Below are calculated values of the distance to the site's neighbours and change in volume per atom for 9 point defects in crystals that contain nickel, obtained with PET-OMAD-S in UPET 0.3.1.

```
crystal      crystal structure                      defect  mean distance to neighbours (Å)  change in volume (%)
CaNi2As2                I4/mmm   P-doped, cell of 25 atoms                            2.243                 -1.36
Al3Ni2                    R-3m                    7.14% Cu                            2.623                  0.40
AlGaNi2                 P4/mmm                    12.5% Si                            2.405                 -0.56
Al3Ni                     R-3m                    8.33% Cd                            2.633                  2.67
Co2Ni2Si7Ge               Fmm2  As-doped, cell of 24 atoms                            2.358                  1.56
Al2NiCu                 P4/mmm                    12.5% Pt                            2.562                  1.60
BaNi2As2                I4/mmm                       10% P                            2.196                 -1.29
Ti3NiSi4                    Pm                      25% Ge                            2.604                  1.61
Ni6Pt2Si3Ge                 Pm  Al-doped, cell of 24 atoms                            2.559                 -0.66
```

Of all the crystals listed, Al3Ni with 8.33% Cd has the largest distance to the site's neighbours (2.633 Å) and BaNi2As2 with 10% P the smallest (2.196 Å). As a rule, though not in every case, the crystals with a larger distance to the site's neighbours are also those with a larger change in volume per atom. Al3Ni2 with 7.14% Cu and Al2NiCu with 12.5% Pt run against this tendency. Although the distance to the site's neighbours of Al3Ni2 with 7.14% Cu is larger, 2.623 Å as against 2.562 Å, its change in volume per atom (0.40 %) is smaller than that of Al2NiCu with 12.5% Pt (1.60 %). Al3Ni2 with 7.14% Cu and Al3Ni with 8.33% Cd have nearly the same distance to the site's neighbours (2.623 Å and 2.633 Å), yet their change in volume per atom differs clearly, 0.40 % against 2.67 %. The 4 crystals that contain aluminium have a mean distance to the site's neighbours of 2.556 Å, compared with 2.392 Å for the others.